Crystals of three elements and their calculated density of states near the Fermi level and Fermi velocity

We consider 11 crystals of three elements. Their density of states near the Fermi level and Fermi velocity were calculated at the PBEsol+SOC level with GPAW 26.7.0 and are listed in the table. The calculations start from structures that had been relaxed with PBEsol. Only the mean atomic mass is not a computed quantity here, as it is determined by the formula.

```
crystal	structure	mean atomic mass (u)	DOS within 0.2 eV of the Fermi level (states/eV per atom)	mean Fermi velocity (×10⁵ m/s)
Ti2AlGa	Pmmm	48.1	0.817	3.279
CdSnAs2	R-3m	95.2	0.543	7.722
In2SbP	R-3m	95.6	0.463	7.899
TiTaGe2	Pmm2	93.5	0.461	5.863
Ga2SbN	P-4m2	68.8	0.452	6.301
HfTiGe2	Amm2	92.9	0.451	3.907
WMoN2	P-3m1	77.0	0.437	7.228
TaNbC2	P-6m2	74.5	0.435	6.039
Zr2BC	P-3m1	51.3	0.412	5.152
AlSbP2	P-4m2	52.7	0.382	5.139
Cu2AsBr	P3m1	70.5	0.325	5.413
```

Among these crystals, In2SbP has the highest Fermi velocity, 7.899 ×10⁵ m/s, and Ti2AlGa the lowest, 3.279 ×10⁵ m/s. The mean atomic mass and the Fermi velocity broadly rise together: a higher mean atomic mass usually goes with a higher Fermi velocity. An example that departs from the trend is HfTiGe2. Its mean atomic mass of 92.9 u lies above the 68.8 u of Ga2SbN, yet its Fermi velocity is lower: 3.907 ×10⁵ m/s against 6.301 ×10⁵ m/s. Averaged over the 3 crystals that contain titanium, the Fermi velocity is 4.350 ×10⁵ m/s. For the remaining crystals, the average is 6.362 ×10⁵ m/s.